## Films with (001) faces: computed mean nearest-neighbour distance, work function and density of states near the Fermi level

For 7 films with (001) faces, the mean nearest-neighbour distance, work function and density of states near the Fermi level were calculated with r2SCAN using the unnamed plane-wave code, and the results are collected in the following table.

| crystal | crystal structure | film | mean nearest-neighbour distance (Å) | work function (eV) | DOS within 0.2 eV of the Fermi level (states/eV per atom) |
|---|---|---|---|---|---|
| Ti2Mo5(001) | C2/m | 13.9 Å | 2.617 | 3.788 | 1.0 |
| ZrTiCu(001) | – | 11 Å, Ti at the surface | 2.700 | 4.010 | 0.9 |
| TiSi2(001) | Fddd | 6.4 Å | 2.530 | 3.778 | 0.8 |
| AlAs(001) | rock salt | 7.9 Å | 2.572 | 4.942 | 0.5 |
| HfVN2(001) | Pmmn | 10.2 Å | 2.116 | 3.757 | 0.5 |
| ThN(001) | rock salt | 10.2 Å | 2.399 | 2.544 | 0.4 |
| Ag(001) | fcc | 4.1 Å | 2.860 | 4.392 | 0.3 |

The density of states near the Fermi level spans from 0.3 states/eV per atom for Ag(001) up to 1.0 states/eV per atom for Ti2Mo5(001). Here, mean nearest-neighbour distance and density of states near the Fermi level vary without any clear connection between them. The 3 crystals that contain titanium have a mean density of states near the Fermi level of 0.9 states/eV per atom, the others one of 0.4 states/eV per atom.